### Calculated density of states near the Fermi level and work function for films that contain scandium

The density of states near the Fermi level and work function below were calculated for 6 films that contain scandium with LDA, using GPAW 26.7.0. Before these calculations, the crystal structures had been relaxed with r2SCAN.

| crystal | crystal structure | film | DOS within 0.2 eV of the Fermi level (states/eV per atom) | work function (eV) |
|---|---|---|---|---|
| ScH2(110) | fluorite | 6.7 Å | 0.294 | 2.550 |
| Sc6As2S(110) | C2/m | 3.5 Å | 1.603 | 3.107 |
| ScS(110) | rock salt | 9.1 Å | 0.769 | 3.321 |
| Sc5GeTe4(100) | I4/m | 13.7 Å | 0.733 | 3.542 |
| ScZn(110) | CsCl type | 14.0 Å | 1.145 | 4.038 |
| ScAuSi(11-20) | P-6m2 | 8.4 Å | 0.564 | 4.527 |

Of all entries, ScAuSi(11-20) has the largest work function (4.527 eV) and ScH2(110) the smallest work function (2.550 eV). The density of states near the Fermi level says little about the work function in this set of crystals.